Calculations with r2SCAN+D3(BJ) in VASP give the minimum direct gaps of the 13 crystals of space group P3m1 that contain selenium listed here. The crystal structures had been relaxed with PBE+D3(BJ) before these calculations. The mean atomic mass follows from the formula alone and does not come from the calculations.

\begin{tabular}{lrr}
\hline
crystal & minimum direct gap (eV) & mean atomic mass (u) \\
\hline
GaIn3Se4 & 0.73 & 91.26 \\
GaIn3Se3S & 0.87 & 85.39 \\
ZnPbSeS & 0.51 & 95.90 \\
Al4Se3S & 2.76 & 47.11 \\
Ga4TeSe3 & 0.86 & 80.43 \\
Ga4SeS3 & 1.80 & 56.76 \\
Ga4Tl4Se5S3 & 0.37 & 99.22 \\
Ga3InTe2Se2 & 0.28 & 92.14 \\
Sn4Se5S3 & 1.10 & 80.49 \\
In4TeSeS2 & 0.53 & 91.25 \\
Ga4Te3Se & 0.60 & 92.58 \\
In4TeSe2S & 0.63 & 97.11 \\
Ga4In4Se5S3 & 1.02 & 76.83 \\
\hline
\end{tabular}

As a rule, a higher mean atomic mass goes with a smaller minimum direct gap, though the pattern is not strict. In4TeSe2S and Ga3InTe2Se2 go against this tendency. The mean atomic mass of In4TeSe2S is higher (97.11 u against 92.14 u), while its minimum direct gap is larger: 0.63 eV against 0.28 eV.